Results for selenium vacancies: outward shift of the neighbours, defect formation energy, maximum shift of a host atom and maximum gap near the Fermi level

Below are calculated outward shift of the neighbours, defect formation energy, maximum shift of a host atom and maximum gap near the Fermi level for 15 selenium vacancies. The values come from PBEsol calculations run in the unnamed code.

```
crystal      crystal structure                                                               defect  mean outward shift of neighbours (Å)  defect formation energy (eV)  max. shift of a host atom (Å)  max. gap near the Fermi level (eV)
Zn4SeS3                  P-43m                                         Se vacancy, cell of 31 atoms                                  -0.4                          3.51                          0.387                                 2.1
VSeO4                   P2_1/c                                         Se vacancy, cell of 47 atoms                                   0.1                         -0.70                          0.300                                 1.3
Cd10Se9S                    Cm                           Se vacancy (site 6 of 9), cell of 39 atoms                                  -0.3                          2.70                          0.801                                 0.9
Cd3Se2S                     Cm                           Se vacancy (site 3 of 4), cell of 35 atoms                                  -0.3                          2.47                          0.720                                 1.3
InSbSe3                      –                   Se vacancy (next to 3 Sb), sheet, cell of 34 atoms                                  -0.1                          1.44                          0.142                                 0.3
Sn3Se5S                      –                    Se vacancy (site 1 of 5), sheet, cell of 26 atoms                                   0.1                          1.25                          0.510                                 0.4
MgZn6Te2Se5                R3m                           Se vacancy (site 5 of 5), cell of 41 atoms                                  -0.3                          3.62                          0.744                                 0.2
Zn4TeSe3                   R3m                           Se vacancy (site 2 of 3), cell of 31 atoms                                  -0.1                          3.56                          0.767                                 0.7
ZrSeS                        –                                  Se vacancy, sheet, cell of 35 atoms                                   0.4                          2.40                          0.405                                 0.8
Zn4TeSe2S                I-42m                                         Se vacancy, cell of 31 atoms                                  -0.1                          3.45                          0.765                                 1.5
Li3PSe2S2                   C2                                         Se vacancy, cell of 31 atoms                                   0.1                          1.22                          1.055                                 2.0
ZnCd2TeSe2                  Cm                 Se vacancy (next to 1 Cd and 3 Zn), cell of 35 atoms                                   0.0                          2.77                          1.124                                 0.8
Zn6Se5S                   P3m1                           Se vacancy (site 2 of 5), cell of 35 atoms                                  -0.4                          3.55                          0.642                                 1.4
Th2SeN2                 I4/mmm                                         Se vacancy, cell of 24 atoms                                   0.0                          4.33                          0.049                                 1.2
Ga2CdSe4                   I-4  Se vacancy, +3% biaxial strain in the (001) plane, cell of 34 atoms                                  -0.1                          2.38                          0.644                                 1.4
```

The maximum gap near the Fermi level ranges from 0.2 eV for the Se vacancy in MgZn6Te2Se5 to 2.1 eV for the Se vacancy in Zn4SeS3. In this set, knowing the outward shift of the neighbours gives no useful indication of the maximum gap near the Fermi level.

Charge state: neutral. Reservoir for exchanged atoms: the pure elements.